Here we have 13 crystals of space group I4/mmm, and for each of them the volume per atom and density as calculated with PBE. The calculations were run in VASP.

```
crystal   volume per atom (Å³)  density (g/cm³)
CuSi3                    13.94              4.4
MgCd3Se4                 23.06              6.1
Ta2Bi2O                  22.62             11.7
In2SiH2                  16.89              5.1
W3Se                     16.28             16.1
TiPdSe4                  24.67              5.3
Mg7Te                    44.44              1.4
GaB                      12.07              5.5
Mg2Cl                    22.21              2.1
Ta2N                     13.20             15.8
Cd3N2                    18.08              6.7
Tl2CuO4                  13.12              9.7
Be3Sn                    12.99              4.7
```

Between the density and the volume per atom there is no clear relation in this table. It is worth writing down the relation used throughout. The density is the mean atomic mass divided by the volume per atom, and with u and Å³ as units, multiplying by 1.6605 yields g/cm³. If we separate out the 3 crystals that contain magnesium, their mean volume per atom is 29.90 Å³, against 16.39 Å³ for the rest.